Values of surface energy, band gap, ionisation energy and electron affinity for 13 films that contain beryllium. They were calculated in GPAW 26.7.0 with r2SCAN.

| crystal | crystal structure | film | surface energy (J/m²) | band gap (eV) | ionisation energy (eV) | electron affinity (eV) |
|---|---|---|---|---|---|---|
| BeSiAs2(110) | I-42d | 15.1 Å | 1.0 | 0.7 | 5.401 | 4.8 |
| BeF2(0001) | P3_121 | 8.7 Å | 1.0 | 8.0 | 10.157 | 2.1 |
| NaBeAs(11-20) | P6_3/mmc | 9.6 Å | 0.9 | 1.9 | 4.768 | 2.8 |
| CaBe2As2(11-20) | P-3m1 | 5.8 Å | 0.8 | 1.1 | 4.353 | 3.2 |
| BeS(10-10) | wurtzite | 14.8 Å | 0.6 | 4.0 | 6.635 | 2.6 |
| Zn2BeTeS2(010) | Imm2 | 7.8 Å | 0.5 | 1.9 | 5.062 | 3.1 |
| Zn2BeS3(11-20) | P3m1 | 3.7 Å | 0.4 | 3.9 | 6.646 | 2.7 |
| Zn2BeSeS2(11-20) | P3m1 | 7.5 Å | 0.4 | 3.2 | 6.206 | 3.0 |
| MgBeSe2(11-20) | P3m1 | 5.8 Å | 0.4 | 3.3 | 6.078 | 2.8 |
| Zn2BeSe2S(11-20) | P3m1 | 7.6 Å | 0.3 | 3.0 | 6.149 | 3.1 |
| MgBeHgS3(11-20) | P3m1 | 7.7 Å | 0.3 | 2.4 | 6.047 | 3.7 |
| ZnBeCdSe3(11-20) | P3m1 | 4.0 Å | 0.2 | 2.9 | 6.276 | 3.3 |
| ZnBeHgTe3(010) | Cm | 8.5 Å | 0.2 | 2.0 | 5.421 | 3.4 |

BeSiAs2(110) has the largest electron affinity in the table, 4.8 eV. BeF2(0001) has the smallest electron affinity, 2.1 eV. The band gap mostly runs against the electron affinity. A larger electron affinity tends to mean a smaller band gap. Compare ZnBeCdSe3(11-20) with NaBeAs(11-20). ZnBeCdSe3(11-20) has the larger electron affinity (3.3 eV against 2.8 eV), but its band gap is larger (2.9 eV against 1.9 eV). A further case runs against the trend. MgBeHgS3(11-20) has a larger electron affinity than CaBe2As2(11-20) (3.7 eV and 3.2 eV). Even so, the band gap of MgBeHgS3(11-20) is larger than that of CaBe2As2(11-20) (2.4 eV and 1.1 eV). Mean electron affinity: 3.6 eV for the 3 crystals that contain arsenic, 3.0 eV for the rest.